I ran 20 molybdenum-doped crystals that contain oxygen through MACE 0.3.16 at the MACE-MPA-0 level. The table gives their change in volume per atom and distance to the site's neighbours.

| crystal | crystal structure | defect | change in volume (%) | mean distance to neighbours (Å) |
|---|---|---|---|---|
| GaInO3 | R32 | Mo-doped, cell of 40 atoms | -0.037 | 2.160 |
| HfTi2WO8 | Cmm2 | Mo-doped, cell of 24 atoms | 2.650 | 2.145 |
| Al3GaO6 | R3 | Mo-doped, cell of 40 atoms | 3.200 | 2.114 |
| Cu2O | Pn-3m | Mo-doped, cell of 48 atoms | 0.976 | 2.090 |
| TiO2 | rutile | Mo-doped, cell of 48 atoms | 1.601 | 2.059 |
| ZrO2 | P4_2/nmc | Mo-doped, cell of 24 atoms | -0.975 | 2.048 |
| SrTiO3 | I4/mcm | Mo-doped, cell of 40 atoms | 1.204 | 2.033 |
| Ba2LaTaO6 | R-3 | Mo-doped, cell of 40 atoms | -0.280 | 2.023 |
| LaTaO4 | Cmc2_1 | Mo-doped, cell of 24 atoms | -0.159 | 2.002 |
| Ta2O5 | Cmmm | Mo-doped, cell of 28 atoms | 0.221 | 2.001 |
| Li2TaNbO6 | R-3 | Mo-doped, cell of 40 atoms | -0.266 | 1.986 |
| TaVO5 | Pnma | Mo-doped, cell of 28 atoms | -0.550 | 1.978 |
| Li2NbBiO6 | R3 | Mo-doped, cell of 40 atoms | -0.258 | 1.976 |
| Li2TiWO6 | R3 | Mo-doped, cell of 40 atoms | 0.003 | 1.963 |
| Li2NbAsO6 | R3 | Mo-doped, cell of 40 atoms | 0.002 | 1.962 |
| LaYTa2O8 | C2 | Mo-doped, cell of 48 atoms | 0.019 | 1.917 |
| Ta3VO10 | Amm2 | Mo-doped, cell of 42 atoms | 1.220 | 1.896 |
| TaNb2BiO10 | Amm2 | Mo-doped, cell of 28 atoms | 1.635 | 1.869 |
| NaLiNb2O6 | R3 | Mo-doped, cell of 40 atoms | -0.396 | 1.842 |
| BaWO4 | I4_1/a | Mo-doped, cell of 24 atoms | -0.120 | 1.804 |

Mo-doped GaInO3 has the largest distance to the site's neighbours, at 2.160 Å. Mo-doped BaWO4 has the smallest, at 1.804 Å. I looked for a relation between change in volume per atom and distance to the site's neighbours. In this table there isn't a clear one. Of these crystals, 5 contain niobium. Their mean distance to the site's neighbours is 1.927 Å, against 2.016 Å for the rest.